### Results for crystals of space group Pm: maximum atomic spin moment and volume per atom

For this part of the work we calculated the maximum atomic spin moment and volume per atom of 10 crystals of space group Pm, using PBE+U as implemented in VASP 6.6.1, and the results are collected in the table below. Unlike the other columns, the mean atomic mass was not calculated but taken from the formula of each crystal.

```
crystal      mean atomic mass (u)  max. spin moment of an atom (μB)  volume per atom (Å³)
MnCr3P4O16                     25                              3.91                 11.47
VFe3P4O16                      25                              4.33                 12.03
Mn3FeP4O16                     25                              4.34                 12.10
LaFe4Bi3O12                    59                              4.22                 12.37
CsLi3Fe4F12                    30                              3.78                 12.76
Ca2HfCrO6                      41                              2.07                 12.92
Na2V3NiO10                     26                              1.81                 13.74
Ba5Ni4CO13                     50                              1.58                 14.29
K2NaV3O9                       27                              0.00                 14.74
TaNb3V4O20                     35                              0.00                 17.27
```

The volume per atom ranges from 11.47 Å³ for MnCr3P4O16 up to 17.27 Å³ for TaNb3V4O20. As the volume per atom becomes larger, the maximum atomic spin moment generally becomes smaller, though a few crystals may depart from this pattern. This tendency does not hold everywhere. Mn3FeP4O16 has a larger volume per atom than MnCr3P4O16 (12.10 Å³ against 11.47 Å³), yet its maximum atomic spin moment of 4.34 μB is larger than the 3.91 μB of MnCr3P4O16. If we group together the 3 crystals that contain phosphorus, their mean volume per atom comes to 11.87 Å³, while the other crystals average 14.01 Å³.

Calculations of this kind do not show whether all of these crystals can actually be made, and some of them exist only on paper.